# Computed data for crystals of space group Pmmn: maximum atomic spin moment and formation energy

Listed below are the maximum atomic spin moment and formation energy of 6 crystals of space group Pmmn. All values were calculated with PBEsol in the unnamed code.

| crystal | max. spin moment of an atom (μB) | formation energy (eV/atom) |
|---|---|---|
| LiV2O5 | 0.3 | -2.3733 |
| NaV2O5 | 0.3 | -2.3848 |
| KV2O5 | 0.4 | -2.4175 |
| RbV2O5 | 0.4 | -2.4103 |
| Li2VAlO4 | 1.4 | -2.4015 |
| Gd4BiSbO4 | 6.8 | -2.7317 |

Where the formation energy is higher, the maximum atomic spin moment is mostly smaller. Against this tendency, Li2VAlO4 has a higher formation energy than KV2O5 (-2.4015 eV/atom and -2.4175 eV/atom) and still a larger maximum atomic spin moment (1.4 μB and 0.4 μB). The formation energy ranges from -2.7317 eV/atom for Gd4BiSbO4 to -2.3733 eV/atom for LiV2O5.